## Calculated minimum direct gap and mean nearest-neighbour distance of crystals that contain oxygen

The minimum direct gap and mean nearest-neighbour distance in this table were calculated for 10 crystals that contain oxygen with vdW-DF-cx. The calculations were run in SIESTA 5.4.2.

| crystal | structure | minimum direct gap (eV) | mean nearest-neighbour distance (Å) |
|---|---|---|---|
| GaBO3 | R-3c | 3.93 | 1.514 |
| LaAlO3 | R-3c | 3.91 | 2.029 |
| ZrO2 | I4_1/amd | 4.06 | 2.073 |
| CaTiO3 | cubic perovskite | 2.37 | 2.088 |
| ZrHfO4 | Cmmm | 3.53 | 2.088 |
| Ti2SnPb3O9 | P-3m1 | 2.60 | 2.131 |
| Sr2HfSnO6 | C2/m | 3.77 | 2.158 |
| Ba2LaNbO6 | C2/m | 3.17 | 2.180 |
| K2PbO3 | Cmc2_1 | 1.19 | 2.316 |
| Bi2Se2O | P4/nmm | 0.91 | 2.623 |

At 4.06 eV, the minimum direct gap of ZrO2 is the largest listed here. The smallest value, 0.91 eV, is that of Bi2Se2O. Where the minimum direct gap is larger, the mean nearest-neighbour distance is mostly smaller. Sr2HfSnO6 goes against this trend. Its minimum direct gap is larger than that of CaTiO3, 3.77 eV against 2.37 eV. Yet its mean nearest-neighbour distance is larger, 2.158 Å against 2.088 Å. A similar minimum direct gap does not mean a similar mean nearest-neighbour distance here: GaBO3 and LaAlO3 have minimum direct gaps of 3.93 eV and 3.91 eV, but mean nearest-neighbour distances of 1.514 Å and 2.029 Å.